For 10 single layers that contain selenium, the table reports the electron affinity and ionisation energy, computed at the vdW-DF-cx level in SIESTA 5.4.2. The geometries used here were obtained from an earlier relaxation with PBE+D3(BJ).

| crystal | electron affinity (eV) | ionisation energy (eV) |
|---|---|---|
| Sn2SeS3 | 5.26 | 6.5 |
| Sb2Se3 | 4.33 | 5.2 |
| Ga3SeS2 | 3.66 | 6.0 |
| GeSeS | 5.67 | 5.8 |
| In2SeS | 4.31 | 6.1 |
| BiSbTeSe2 | 4.77 | 5.7 |
| Sn5Se3S7 | 5.26 | 6.2 |
| Bi2Te2Se | 4.46 | 5.5 |
| ZrHfTiSe6 | 5.29 | 5.4 |
| PtSnSe4 | 4.75 | 5.6 |

The electron affinity ranges from 3.66 eV for Ga3SeS2 to 5.67 eV for GeSeS. The electron affinity does not follow the ionisation energy in any evident way within this set.